# Crystals of space group R3m that contain nitrogen: density of states near the Fermi level and volume per atom

For 14 crystals of space group R3m that contain nitrogen, the density of states near the Fermi level and volume per atom were calculated with r2SCAN in VASP and collected in the table below. The mean atomic mass in the table was not a result of the calculations but followed from the formula.

```
crystal    mean atomic mass (u)  DOS within 0.2 eV of the Fermi level (states/eV per atom)  volume per atom (Å³)
ZrTiCN                    41.28                                                      0.294                11.235
Zr2Ti2CN3                 41.53                                                      0.344                11.032
HfV4CN4                   45.03                                                      0.652                 9.346
TiNb3CN3                  47.58                                                      0.338                10.623
ZrTiNb2N4                 47.62                                                      0.389                10.762
Ga2AsN                    57.09                                                      0.110                16.779
Zr4HfCN4                  61.14                                                      0.315                12.175
Zr2HfNbN4                 63.73                                                      0.348                11.656
Hf2TiNbN4                 69.22                                                      0.366                10.906
In5P3N2                   69.50                                                      0.074                21.459
ZrHfN2                    74.43                                                      0.318                14.907
In4Sb2PN                  93.47                                                      0.127                27.474
HfTaCN                    96.36                                                      0.286                11.414
In5Sb4N                  107.51                                                      0.144                31.176
```

Of all entries, In5Sb4N had the largest volume per atom, at 31.176 Å³, and HfV4CN4 the smallest, at 9.346 Å³. In most pairs of crystals, the one with the larger volume per atom had the lower density of states near the Fermi level. ZrHfN2 and HfTaCN did not fit this. The volume per atom of ZrHfN2 was larger (14.907 Å³ against 11.414 Å³), but its density of states near the Fermi level, 0.318 states/eV per atom, was higher than the 0.286 states/eV per atom of HfTaCN. Likewise, Zr2HfNbN4 had a larger volume per atom than ZrTiCN, 11.656 Å³ compared with 11.235 Å³. Its density of states near the Fermi level, at 0.348 states/eV per atom, was nevertheless higher than the 0.294 states/eV per atom recorded for ZrTiCN. The mean volume per atom was 26.703 Å³ for the 3 crystals that contain indium and 11.894 Å³ for the rest.